### Ionisation energy, electron affinity and mean nearest-neighbour distance of single layers

Calculations with LDA in VASP were carried out for 8 single layers, and the resulting ionisation energy, electron affinity and mean nearest-neighbour distance are tabulated below.

| crystal | ionisation energy (eV) | electron affinity (eV) | mean nearest-neighbour distance (Å) |
|---|---|---|---|
| Ga3TeSeS | 5.68 | 3.965 | 2.40 |
| Al3TeSeS | 5.78 | 4.104 | 2.41 |
| TiSn2S6 | 6.48 | 6.028 | 2.48 |
| NbReSe4 | 5.58 | 4.265 | 2.51 |
| Mo2TeSe3 | 5.40 | 3.921 | 2.53 |
| Hf4Se3S5 | 5.95 | 5.365 | 2.54 |
| In3TeSeS | 5.94 | 4.414 | 2.59 |
| PbI2 | 6.38 | 4.006 | 3.18 |

Where the electron affinity is larger, the ionisation energy is usually higher too. NbReSe4 does not follow this tendency. Compared with PbI2, it has the larger electron affinity (4.265 eV against 4.006 eV), but the lower ionisation energy (5.58 eV against 6.38 eV). A mean electron affinity of 4.101 eV is found for the 4 crystals that contain tellurium, compared with 4.916 eV for the rest.